**Point defects in crystals that contain aluminium: defect formation energy and density of states near the Fermi level**

For this part of the report we calculated the defect formation energy and density of states near the Fermi level of 11 point defects in crystals that contain aluminium using PBE in ABINIT 10.8.3, and the results are collected in the table.

| crystal | crystal structure | defect | defect formation energy (eV) | DOS within 0.4 eV of the Fermi level (states/eV per atom) |
|---|---|---|---|---|
| Al2Ga2AsN3 | P3m1 | Ga vacancy (next to 1 N), cell of 31 atoms | -2.21 | 0.100 |
| Al3Pt2 | P-3m1 | H interstitial, cell of 31 atoms | 0.71 | 0.187 |
| ZrHfAl4C5 | R3m | Al vacancy (site 3 of 4), cell of 32 atoms | 6.05 | 0.270 |
| Al5W | P6_322 | Al-on-W antisite, cell of 36 atoms | 1.16 | 0.292 |
| Al10WMo | P312 | Mo-on-Al antisite (site 2 of 5), cell of 36 atoms | 0.60 | 0.304 |
| Al2Ir | P4/mmm | Ir-on-Al antisite, cell of 24 atoms | -0.07 | 0.334 |
| BaAl4 | Immm | Al vacancy (5-fold site), −3% biaxial strain in the (100) plane, cell of 24 atoms | 0.87 | 0.349 |
| ZrAl2 | P6_3/mmc | Al-on-Zr antisite, cell of 36 atoms | 0.45 | 0.405 |
| AlMo3 | Pm-3n | Al-on-Mo antisite, cell of 32 atoms | 0.54 | 0.517 |
| Zr4Al3 | P6/mmm | Zr-on-Al antisite, cell of 28 atoms | 2.92 | 0.766 |
| AlCoMo2 | F-43m | Mo vacancy (next to 4 Co and 4 Mo), cell of 31 atoms | 1.96 | 1.000 |

Of all the crystals in the table, the Al vacancy in ZrHfAl4C5 has the highest defect formation energy (6.05 eV) and the Ga vacancy in Al2Ga2AsN3 the lowest (-2.21 eV). For these crystals, the defect formation energy does not follow the density of states near the Fermi level in any obvious way. The 3 crystals that contain zirconium have a mean defect formation energy of 3.14 eV, compared with 0.45 eV for the others.